Computed change in volume per atom, density of states near the Fermi level and maximum atomic spin moment across chromium-doped crystals that contain iron

The table lists change in volume per atom, density of states near the Fermi level and maximum atomic spin moment for 10 chromium-doped crystals that contain iron. All values were calculated with PBEsol in the unnamed code.

```
crystal       crystal structure                      defect  change in volume (%)  DOS within 0.4 eV of the Fermi level (states/eV per atom)  max. spin moment of an atom (μB)
FeCo                  CsCl type  Cr-doped, cell of 32 atoms                 0.263                                                      0.780                              2.75
FeSb2                    I4/mcm  Cr-doped, cell of 24 atoms                 0.879                                                      0.802                              1.91
LaFeSi                   P4/nmm  Cr-doped, cell of 24 atoms                 0.786                                                      0.859                              1.95
Fe2CoNi5                   Pmmm  Cr-doped, cell of 32 atoms                 0.034                                                      0.895                              2.81
Fe2Co3Ge                  P-3m1  Cr-doped, cell of 36 atoms                 0.273                                                      0.904                              2.81
Mn2Fe2CoNi11               Pmmm  Cr-doped, cell of 32 atoms                −0.263                                                      0.987                              3.10
MnFeCoNi5                P4/mmm  Cr-doped, cell of 32 atoms                −0.412                                                      0.989                              3.11
FeCo2Si                 Heusler  Cr-doped, cell of 32 atoms                 0.365                                                      1.010                              2.76
FeCo2NiB2                    Cm  Cr-doped, cell of 36 atoms                 0.063                                                      1.030                              1.87
AlFe                  CsCl type  Cr-doped, cell of 32 atoms                 1.149                                                      1.116                              2.38
```

There is a tendency here. Crystals with a larger change in volume per atom mostly show a smaller maximum atomic spin moment. Not every crystal fits. Cr-doped FeCo2Si has a larger change in volume per atom than Cr-doped FeCo2NiB2 (0.365 % against 0.063 %), but a larger maximum atomic spin moment (2.76 μB against 1.87 μB). A mean maximum atomic spin moment of 2.74 μB holds for the 7 crystals that contain cobalt. The remaining crystals average 2.08 μB.